# Net spin moment per atom and density for a set of crystals of four elements

The net spin moment per atom and density of 16 crystals of four elements were calculated with Quantum ESPRESSO at the PBEsol level and are collected in the table.

| crystal | net moment per atom (μB) | density (g/cm³) |
|---|---|---|
| Mn2FeSe2S (P3m1) | 1.7 | 6.263 |
| Mn2NiAuSb2 (R3m) | 1.5 | 8.954 |
| FeCoNi4Pt3 (Cm) | 0.9 | 14.169 |
| Li4Fe3CoO8 (R-3m) | 0.9 | 4.590 |
| Sc2MnSO3 (P-6m2) | 0.7 | 3.524 |
| Sr2CrFeSe6 (Fm-3m) | 0.6 | 5.497 |
| TiNi4GeO8 (F-43m) | 0.6 | 5.741 |
| Sr2FeRuO6 (P4/mmm) | 0.5 | 6.159 |
| Ta2FeCuO7 (C2) | 0.4 | 7.014 |
| LiFeS2O8 (C2/m) | 0.4 | 3.066 |
| FeCo2WP2 (Pmn2_1) | 0.4 | 10.335 |
| Mg2VFeO6 (P4/mmm) | 0.2 | 4.163 |
| Ba2ZnReO6 (Fm-3m) | 0.1 | 7.856 |
| MnFeCoPt (Pmmm) | 0.0 | 12.618 |
| VCuHI2 (P2/m) | 0.0 | 5.994 |
| TaVSe2O2 (Cmmm) | 0.0 | 7.638 |

The density and the net spin moment per atom do not appear to be related here in any clear way. Although their densities are close, at 6.263 g/cm³ for Mn2FeSe2S and 6.159 g/cm³ for Sr2FeRuO6, the net spin moments per atom differ clearly: 1.7 μB against 0.5 μB.